## Mean nearest-neighbour distance, density, formation energy and band gap of crystals that contain silicon: calculated values

The following table presents the mean nearest-neighbour distance, density, formation energy and band gap of 11 crystals that contain silicon, as calculated with PBEsol+D3(BJ) using VASP 6.6.1.

| crystal | structure | mean nearest-neighbour distance (Å) | density (g/cm³) | formation energy (eV/atom) | band gap (eV) |
|---|---|---|---|---|---|
| SiO2 | I-4 | 1.618 | 2.139 | -2.876 | 5.846 |
| Mg3ZnSi2O8 | R-3m | 1.776 | 4.105 | -2.742 | 3.765 |
| SiGeSn2O8 | Immm | 1.860 | 6.261 | -2.049 | 1.492 |
| SiGe2C3 | P3m1 | 1.922 | 5.109 | 0.164 | 1.322 |
| SiGe2Pb3 | P3m1 | 2.695 | 7.239 | 0.423 | 0.000 |
| MgSiN2 | P-6m2 | 1.849 | 2.661 | 0.312 | 0.000 |
| SiSnPb8 | Cm | 2.824 | 8.177 | 0.432 | 0.000 |
| SiGe2Sn3 | P3m1 | 2.605 | 5.335 | 0.067 | 0.000 |
| CdSiN2 | P-6m2 | 1.937 | 5.091 | 0.877 | 0.000 |
| ZnSiN2 | P-6m2 | 1.799 | 4.521 | 0.227 | 0.000 |
| ZnIn2SiO6 | P-6m2 | 1.898 | 6.112 | -1.800 | 0.000 |

As a rule, though with some deviations, the crystals whose density is higher are also those whose mean nearest-neighbour distance is larger. One deviation concerns SiGeSn2O8 and CdSiN2. The density is higher for SiGeSn2O8, at 6.261 g/cm³ against 5.091 g/cm³, but the mean nearest-neighbour distance of SiGeSn2O8, 1.860 Å, is smaller than that of CdSiN2, 1.937 Å. Among the crystals in the table, SiSnPb8 has the largest mean nearest-neighbour distance, at 2.824 Å, and SiO2 has the smallest mean nearest-neighbour distance, at 1.618 Å.

With PBEsol+D3(BJ), computed band gaps tend to fall below those obtained by measurement.